## Calculated minimum optical phonon frequency, mean nearest-neighbour distance, density of states near the Fermi level and maximum zone-centre phonon frequency without LO shift of crystals that contain platinum

For 12 crystals that contain platinum, the minimum optical phonon frequency, mean nearest-neighbour distance, density of states near the Fermi level and maximum zone-centre phonon frequency without LO shift were computed with PBEsol, using SIESTA 5.4.2. The results are given in the table.

\begin{tabular}{lrrrrr}
\hline
crystal & structure & min. optical phonon at Γ (cm⁻¹) & mean nearest-neighbour distance (Å) & DOS within 0.2 eV of the Fermi level (states/eV per atom) & max. phonon at Γ, no LO shift (cm⁻¹) \\
\hline
HgPtPb4 & I422 & 34.0 & 3.017 & 0.39 & 154 \\
Ag3Pt & I4/mmm & 116.7 & 2.830 & 0.29 & 196 \\
AuPt7 & Fm-3m & 80.1 & 2.786 & 1.51 & 204 \\
Pt3Rh & Cu3Au type & 132.7 & 2.746 & 1.76 & 213 \\
AlInPt6 & P4/mmm & 75.0 & 2.735 & 0.73 & 265 \\
LiPt5 & P6/mmm & -104.1 & 2.695 & 0.70 & 261 \\
NiPdPtRu & Pmmm & 139.2 & 2.661 & 1.51 & 243 \\
LiCuPt & Imma & 34.5 & 2.592 & 0.37 & 350 \\
LuCu4Pt & F-43m & 95.2 & 2.570 & 0.61 & 342 \\
NiCu6Pt & P4/mmm & 108.0 & 2.501 & 0.49 & 292 \\
Pt2Si & I4/mmm & 134.0 & 2.466 & 0.25 & 351 \\
PdPtSi & I-4m2 & 175.8 & 2.453 & 0.45 & 345 \\
\hline
\end{tabular}

Of all the crystals listed, HgPtPb4 has the largest mean nearest-neighbour distance, at 3.017 Å. The smallest value belongs to PdPtSi, at 2.453 Å. Crystals with a larger mean nearest-neighbour distance mostly have a lower maximum zone-centre phonon frequency without LO shift, though this is a tendency and not a strict rule. AlInPt6 and NiPdPtRu go against this trend. AlInPt6 has the larger mean nearest-neighbour distance of the two (2.735 Å against 2.661 Å), yet its maximum zone-centre phonon frequency without LO shift (265 cm⁻¹) is higher than that of NiPdPtRu (243 cm⁻¹). The phonon table uses negative numbers to denote imaginary frequencies. Where one occurs, the conclusion is that the structure is not stable in the form given.